Elastic constant C44, density, longitudinal speed of sound and transverse speed of sound, calculated with AM05 in VASP, for 9 crystals of two elements. Values are below.

```
crystal     structure  C44 (GPa)  density (g/cm³)  longitudinal speed of sound (km/s)  transverse speed of sound (km/s)
ScPt3      Cu3Au type        137             17.0                                4.69                             2.551
ZrOs        CsCl type         98             13.7                                5.21                             2.803
TiRu        CsCl type         96              8.8                                6.68                             3.680
HfRu        CsCl type         88             14.2                                5.04                             2.751
ZrRu        CsCl type         70              9.5                                5.76                             3.032
WO3         ReO3 type         70              7.0                                7.76                             4.332
RuGe        CsCl type         59             10.7                                5.80                             2.849
Mg2Ge    antifluorite         43              3.1                                5.96                             3.740
WS3         ReO3 type         24              4.7                                5.88                             3.066
```

Most crystals here follow one pattern. The higher the elastic constant C44, the higher the density. A few break it. One case that does not fit: TiRu against RuGe. The elastic constant C44 of TiRu is higher (96 GPa against 59 GPa). Its density is lower (8.8 g/cm³ against 10.7 g/cm³). Largest value of elastic constant C44 is for ScPt3 (137 GPa). Smallest is for WS3 (24 GPa). TiRu 96 GPa, ZrRu 70 GPa, HfRu 88 GPa. Going down the group, elastic constant C44 changes direction along the way.